We calculated volume per atom, density and density of states near the Fermi level for 18 crystals that contain carbon with PBEsol, using the unnamed code. The table gives the results. The mean atomic mass column follows directly from each formula and was not calculated.

| crystal | volume per atom (Å³) | mean atomic mass (u) | density (g/cm³) | DOS within 0.2 eV of the Fermi level (states/eV per atom) |
|---|---|---|---|---|
| Ge2Pb3C (P3m1) | 27.1 | 130 | 7.96 | 0.2 |
| HfTiC (Cmmm) | 14.4 | 79 | 9.17 | 0.6 |
| HfSi4Ge2C3 (P3m1) | 13.7 | 47 | 5.71 | 0.2 |
| Nb2RuC (P6_3/mmc) | 13.5 | 75 | 9.16 | 0.6 |
| Ta6CN2 (P-31m) | 13.3 | 125 | 15.67 | 0.3 |
| Ti2Ta2CN (P3m1) | 12.9 | 81 | 10.35 | 0.7 |
| Mo2SiC (Pmm2) | 12.6 | 58 | 7.64 | 0.5 |
| Si4GeC3 (Pm) | 12.5 | 28 | 3.68 | 0.1 |
| TiNb2WC4 (P3m1) | 12.3 | 58 | 7.83 | 0.6 |
| AuC6 (P6/mmm) | 12.3 | 38 | 5.20 | 0.2 |
| Mo2C (Pnnm) | 12.2 | 68 | 9.27 | 0.6 |
| ZrMoC2 (P-6m2) | 11.2 | 53 | 7.85 | 0.2 |
| WSi2C3 (P3m1) | 11.1 | 46 | 6.87 | 0.3 |
| TaNb3C4 (R-3m) | 11.0 | 63 | 9.58 | 0.4 |
| HfW2C3 (P-3m1) | 10.8 | 97 | 14.93 | 0.4 |
| Fe6Ge2C (P-62m) | 10.7 | 55 | 8.46 | 0.8 |
| Nb2CN (P-6m2) | 10.7 | 53 | 8.22 | 0.4 |
| Ta2WCN2 (P-6m2) | 10.6 | 98 | 15.27 | 0.3 |

Crystals with a higher density mostly have a higher mean atomic mass. Against this tendency, TaNb3C4 has a higher density than Ge2Pb3C (9.58 g/cm³ against 7.96 g/cm³) and still a lower mean atomic mass (63 u against 130 u). The lower density of Ge2Pb3C despite its heavier atoms follows from its volume per atom, 27.1 Å³ compared with 11.0 Å³ for TaNb3C4. The tendency also fails for Nb2CN and Mo2SiC. With density values of 8.22 g/cm³ and 7.64 g/cm³, Nb2CN has the higher density, yet its mean atomic mass, 53 u, is lower than that of Mo2SiC, 58 u. The larger volume per atom of Mo2SiC, 12.6 Å³ against 10.7 Å³ for Nb2CN, explains why it is less dense than Nb2CN although its atoms are heavier. Separating the 4 crystals that contain tantalum gives a mean density of 12.72 g/cm³ for them and 8.00 g/cm³ for the rest. Some of these crystals exist only on paper, and calculations of this kind cannot show which of them can be made.